**Maximum atomic spin moment, defect formation energy and gap between filled and empty levels of point defects in crystals that contain caesium**

Shown below are 8 point defects in crystals that contain caesium with their maximum atomic spin moment, defect formation energy and gap between filled and empty levels. All values were calculated with r2SCAN using GPAW 26.7.0.

| crystal | crystal structure | defect | max. spin moment of an atom (μB) | defect formation energy (eV) | gap between filled and empty levels (eV) |
|---|---|---|---|---|---|
| CsSrCl3 | Cmcm | Cl vacancy (4-fold site), cell of 29 atoms | 0.029 | 4.85 | 0.9 |
| CsCaH3 | cubic perovskite | H vacancy, cell of 39 atoms | 0.032 | 1.35 | 0.8 |
| Cs3RbF4 | Pm-3m | F vacancy (next to 6 Cs), cell of 31 atoms | 0.017 | 6.36 | 0.4 |
| CsRbICl | P4mm | Cl vacancy, cell of 31 atoms | 0.008 | 4.50 | 0.3 |
| Cs2PtC2 | P-3m1 | Cs vacancy, cell of 29 atoms | 0.111 | 1.84 | 0.0 |
| Cs2SnI4BrCl | I4mm | Cl interstitial, cell of 37 atoms | 0.121 | 0.83 | 0.0 |
| CsK3IBr3 | Pm-3m | K vacancy, cell of 31 atoms | 0.075 | 4.94 | 0.0 |
| CsKHCl | P4mm | Cs vacancy, cell of 31 atoms | 0.047 | 3.24 | 0.0 |

Among these crystals, the maximum atomic spin moment is largest for the Cl interstitial in Cs2SnI4BrCl and smallest for the Cl vacancy in CsRbICl, at 0.121 μB and 0.008 μB respectively. The gap between filled and empty levels and the maximum atomic spin moment broadly move in opposite directions: where the gap between filled and empty levels is larger, the maximum atomic spin moment is mostly smaller. The trend does not hold everywhere. Compared with the Cl vacancy in CsRbICl, the Cl vacancy in CsSrCl3 has a larger gap between filled and empty levels (0.9 eV against 0.3 eV), but its maximum atomic spin moment is larger (0.029 μB against 0.008 μB).

Each defect is neutral, and its energy is given for exchange of atoms with the pure elements.